### Table of mean nearest-neighbour distance and surface energy for films that contain oxygen

The table below lists the mean nearest-neighbour distance and surface energy of 6 films that contain oxygen. All values were calculated with PBE in CP2K.

```
crystal       crystal structure    film  mean nearest-neighbour distance (Å)  surface energy (J/m²)
SiGeO4(110)              I4_1md   8.6 Å                                1.781                  0.859
MgO(001)              rock salt   8.4 Å                                2.123                  0.956
TiIrO4(010)              P2_1/c   4.8 Å                                1.873                  1.269
CeO2(111)              fluorite  12.5 Å                                2.355                  0.692
GeSnO4(001)              P2_1/c  10.2 Å                                1.893                  1.236
Ba2PbO4(001)             I4/mmm   6.7 Å                                2.407                  0.552
```

TiIrO4(010) has the highest surface energy in the table (1.269 J/m²), and Ba2PbO4(001) the lowest (0.552 J/m²). The surface energy and the mean nearest-neighbour distance tend to move in opposite directions here: a higher surface energy usually comes with a smaller mean nearest-neighbour distance. GeSnO4(001) and SiGeO4(110) go against this trend. GeSnO4(001) has the higher surface energy of the two (1.236 J/m² against 0.859 J/m²), yet its mean nearest-neighbour distance (1.893 Å) is larger than that of SiGeO4(110) (1.781 Å).